Density of states near the Fermi level, density and volume per atom for a set of crystals that contain silver

This table gives the density of states near the Fermi level, density and volume per atom of 10 crystals that contain silver. The figures were calculated, using rev-vdW-DF2 within CP2K 2026.2. The mean atomic mass is simply read off from the formula of each crystal, not obtained from the calculations.

| crystal | mean atomic mass (u) | DOS within 0.2 eV of the Fermi level (states/eV per atom) | density (g/cm³) | volume per atom (Å³) |
|---|---|---|---|---|
| AgW (CsCl type) | 146 | 1.3 | 14.7 | 16.5 |
| AlCd2Ag (F-43m) | 90 | 0.4 | 7.5 | 20.0 |
| In2Ag (I4/mcm) | 113 | 0.4 | 7.4 | 25.2 |
| Li2Ag (R3m) | 41 | 0.4 | 3.8 | 17.6 |
| NaAg4Sb2 (R-3m) | 100 | 0.3 | 7.2 | 23.1 |
| Ag3Au (P4/mmm) | 130 | 0.3 | 12.4 | 17.5 |
| In2AgAu3 (C2/m) | 155 | 0.3 | 12.9 | 20.0 |
| Ag6SnSb (Pmm2) | 111 | 0.2 | 9.4 | 19.7 |
| CuAg2Sn (Heusler) | 99 | 0.2 | 9.1 | 18.2 |
| LiTa2AgS6 (Cmmm) | 67 | 0.2 | 5.5 | 20.0 |

The highest density in the table belongs to AgW, at 14.7 g/cm³, and the lowest to Li2Ag, at 3.8 g/cm³. There is a tendency, rather than a strict rule, for a higher mean atomic mass to accompany a higher density.

Compare In2Ag with CuAg2Sn. The mean atomic mass is 113 u for In2Ag and 99 u for CuAg2Sn, so In2Ag has the higher mean atomic mass, but its density is lower: 7.4 g/cm³ against 9.1 g/cm³. Density is mean atomic mass divided by volume per atom. For In2Ag the volume per atom is 25.2 Å³, larger than the 18.2 Å³ of CuAg2Sn, and this is why In2Ag ends up less dense even with the heavier atoms. NaAg4Sb2 also departs from the pattern when set against AlCd2Ag: its mean atomic mass is higher (100 u against 90 u), yet its density is lower (7.2 g/cm³ against 7.5 g/cm³). Although the atoms of NaAg4Sb2 are heavier, it is less dense than AlCd2Ag. The reason is that they take up more room: the volume per atom is 23.1 Å³ for NaAg4Sb2 against 20.0 Å³ for AlCd2Ag, and density is mean atomic mass divided by volume per atom.